Minimum optical phonon frequency and isotopically pure lattice thermal conductivity at 300 K for a set of crystals that contain gallium

The 10 crystals that contain gallium in the table are listed with their minimum optical phonon frequency and isotopically pure lattice thermal conductivity at 300 K. These were obtained from calculations with PBEsol in VASP.

```
crystal            min. optical phonon at Γ (cm⁻¹)  lattice thermal conductivity at 300 K, single isotopes (W/(m K))
AlGaBi2 (R3m)                                 28.1                                                              12.4
Ga3InSb4 (P-43m)                              42.6                                                              14.6
Ga2O3 (C2/m)                                 105.6                                                              16.8
Ga3SbP2 (Imm2)                                64.0                                                              26.5
AlGa2InP4 (P-4m2)                             68.1                                                              32.2
Al3Ga3AsP5 (P3m1)                             44.0                                                              38.6
Al5GaAs6 (P-4m2)                              59.1                                                              40.1
Al2GaInN4 (I-4)                              175.2                                                              60.0
AlGa2N3 (Imm2)                               174.9                                                             125.9
GaAlN2 (Pmc2_1)                              140.1                                                             127.5
```

In the table, Al2GaInN4 has the highest minimum optical phonon frequency, at 175.2 cm⁻¹, and AlGaBi2 has the lowest minimum optical phonon frequency, at 28.1 cm⁻¹. In most cases, a crystal whose minimum optical phonon frequency is higher also has a higher isotopically pure lattice thermal conductivity at 300 K. Compare Ga2O3 with Al3Ga3AsP5: the minimum optical phonon frequency is 105.6 cm⁻¹ and 44.0 cm⁻¹, so Ga2O3 has the higher minimum optical phonon frequency. The isotopically pure lattice thermal conductivity at 300 K of Ga2O3 (16.8 W/(m K)) is nevertheless lower than that of Al3Ga3AsP5 (38.6 W/(m K)). The calculations leave open whether each of these crystals can be made. Some have so far only been described on paper.